Change in volume per atom and substitution energy of bismuth-doped crystals

The table below lists the change in volume per atom and substitution energy of 17 bismuth-doped crystals. All values were calculated with SevenNet-0+D3(BJ) in SevenNet 0.13.0.

| crystal | crystal structure | defect | change in volume (%) | substitution energy (eV) |
|---|---|---|---|---|
| WMo3S8 | Imm2 | Bi-doped, cell of 24 atoms | 7.807 | 4.5 |
| K2BaMgP2O8 | P-3m1 | Bi-doped, cell of 42 atoms | 5.118 | 8.5 |
| Si2GeN4 | Cc | Bi-doped, cell of 28 atoms | 4.460 | 3.6 |
| SiS2 | P2_1/c | Bi-doped, cell of 36 atoms | 3.581 | 2.0 |
| SiC | I-4m2 | Bi-doped, +0.5% biaxial strain in the (001) plane, cell of 32 atoms | 3.065 | 4.9 |
| ZnS | P6_3mc | Bi-doped, cell of 32 atoms | 2.823 | 3.3 |
| Ga3Se2S | P3m1 | Bi-doped, cell of 36 atoms | 2.540 | 1.8 |
| Si2Ge2SnC | P3m1 | Bi-doped, cell of 24 atoms | 2.361 | 1.1 |
| Mg7ZnS8 | Cmmm | Bi-doped, cell of 48 atoms | 2.162 | 3.3 |
| Sn2SeS3 | Pmc2_1 | Bi-doped, cell of 24 atoms | 1.942 | 1.0 |
| ZnCd5Se6 | R3 | Bi-doped, cell of 24 atoms | 1.782 | 1.0 |
| ZrHfS4 | C2/m | Bi-doped, cell of 36 atoms | 1.613 | 4.3 |
| Cd2SeS | Pm | Bi-doped, cell of 32 atoms | 1.522 | 1.7 |
| CuInS2 | I-42d | Bi-doped, cell of 32 atoms | 1.434 | 1.2 |
| WMoTe2S2 | P3m1 | Bi-doped, cell of 36 atoms | 0.413 | 0.8 |
| SbTe | P-3m1 | Bi-doped, cell of 48 atoms | 0.409 | −0.2 |
| ZrSnSe4 | P-3m1 | Bi-doped, cell of 24 atoms | −1.662 | 0.7 |

The substitution energy and the change in volume per atom tend to go together here. In most cases, a crystal whose substitution energy is higher also has a change in volume per atom that is larger, although there can be exceptions. Bi-doped ZrHfS4 does not follow this pattern. Its substitution energy of 4.3 eV is higher than the 1.8 eV of Bi-doped Ga3Se2S, yet its change in volume per atom, 1.613 %, is smaller than that of Bi-doped Ga3Se2S (2.540 %). If we pick out the 3 crystals that contain tin, their mean change in volume per atom comes to 0.880 %. The others have a mean change in volume per atom of 2.766 %. Each defect is neutral, and its energy is counted for atoms exchanged with the pure elements.